The elastic constant C33, elastic constant C13, longitudinal speed of sound and minimum optical phonon frequency in this table belong to 9 crystals that contain copper and result from calculations with PET-OMat-S in UPET.

\begin{tabular}{lrrrrr}
\hline
crystal & structure & C33 (GPa) & C13 (GPa) & longitudinal speed of sound (km/s) & min. optical phonon at Γ (cm⁻¹) \\
\hline
TaAlCu2 & P4/mmm & 175.78 & 134 & 4.9 & 132.2 \\
Al6NiCu2 & P-3m1 & 154.40 & 68 & 6.1 & 85.8 \\
CuPd2Sn & P3m1 & 183.53 & 103 & 3.7 & 65.2 \\
NiCu2AuSn2 & I4mm & 127.52 & 92 & 3.8 & 62.6 \\
In4CuAu & P4/mmm & 83.25 & 41 & 3.1 & 60.9 \\
CoCu2AuSn4 & P3m1 & 132.50 & 65 & 3.7 & 56.9 \\
Co3Cu & P-3m1 & 310.23 & 87 & 5.4 & 50.5 \\
LiCu4S4 & P-3m1 & 75.52 & 11 & 4.1 & 23.8 \\
Th2Cu & I4/mcm & 83.89 & 50 & 2.8 & 12.5 \\
\hline
\end{tabular}

In general, a higher minimum optical phonon frequency goes with a higher elastic constant C13 in this table. The tendency breaks for Al6NiCu2 and NiCu2AuSn2. With 85.8 cm⁻¹ against 62.6 cm⁻¹, the minimum optical phonon frequency of Al6NiCu2 is higher, yet its elastic constant C13 (68 GPa) is lower than that of NiCu2AuSn2 (92 GPa). In4CuAu likewise departs from the pattern when you set it beside Co3Cu. Its minimum optical phonon frequency is higher (60.9 cm⁻¹ versus 50.5 cm⁻¹), but its elastic constant C13 is lower, with 41 GPa against 87 GPa.